Results for point defects in crystals that contain zinc: maximum shift of a host atom and maximum gap near the Fermi level

For 7 point defects in crystals that contain zinc, the maximum shift of a host atom and maximum gap near the Fermi level were calculated with PBEsol using Quantum ESPRESSO. The results are tabulated below.

```
crystal    crystal structure                                                                    defect  max. shift of a host atom (Å)  max. gap near the Fermi level (eV)
Mg3ZnO4                 R-3m                         Zn-on-Mg antisite (site 2 of 2), cell of 32 atoms                            0.0                                 3.1
MgZnSn2O6                 R3                                       Sn-on-Zn antisite, cell of 40 atoms                            0.2                                 1.5
Zn2SeS                  P3m1  F interstitial, +3% biaxial strain in the (0001) plane, cell of 37 atoms                            0.3                                 1.6
ZnIn4CdO8              F-43m                                         Li interstitial, cell of 29 atoms                            0.3                                 1.0
ZnO                 P4_2/mnm                                          H interstitial, cell of 33 atoms                            1.0                                 0.6
MgZn5O6                   Cm                                         Cu interstitial, cell of 37 atoms                            1.1                                 1.2
ZnCd3S4                   Cm                          S-on-Cd antisite (site 2 of 3), cell of 32 atoms                            1.6                                 0.9
```

The maximum gap near the Fermi level ranged from 0.6 eV for the H interstitial in ZnO up to 3.1 eV for the Zn-on-Mg antisite in Mg3ZnO4. A larger maximum shift of a host atom tended to go with a smaller maximum gap near the Fermi level in this table. Against this tendency, the maximum gap near the Fermi level of the F interstitial in Zn2SeS (1.6 eV) was larger than that of the Sn-on-Zn antisite in MgZnSn2O6 (1.5 eV), even though the F interstitial in Zn2SeS had the larger maximum shift of a host atom (0.3 Å against 0.2 Å). For the 3 crystals that contain magnesium, the mean maximum gap near the Fermi level came to 1.9 eV. For the remaining crystals it came to 1.0 eV.